# Debye temperature and band gap for crystals that contain calcium

The table lists the Debye temperature and band gap of 11 crystals that contain calcium, calculated with PBEsol in Quantum ESPRESSO.

| crystal | structure | elastic Debye temperature (K) | band gap (eV) |
|---|---|---|---|
| Ba2CaB2O6 | R-3m | 286.47 | 4.311 |
| Sr3CaTe4 | Pm-3m | 218.43 | 1.477 |
| CaGeO3 | R-3c | 411.42 | 2.898 |
| Ca4S3O | Pm-3m | 494.74 | 2.117 |
| SrCaF4 | P4/mmm | 420.86 | 6.866 |
| Ca2MgS3 | Immm | 480.31 | 2.427 |
| CaNi2As2 | I4/mmm | 345.52 | 0.000 |
| SrCa2Sb2 | P-3m1 | 212.66 | 1.069 |
| CaCdC2O6 | R-3 | 430.10 | 3.536 |
| Sr2CaO3 | P-3m1 | 488.72 | 3.240 |
| CaAl2S4 | I-4 | 328.42 | 3.832 |

In this set, the Debye temperature is no guide to the band gap. Of all entries, Ca4S3O shows the highest Debye temperature (494.74 K) and SrCa2Sb2 the lowest Debye temperature (212.66 K).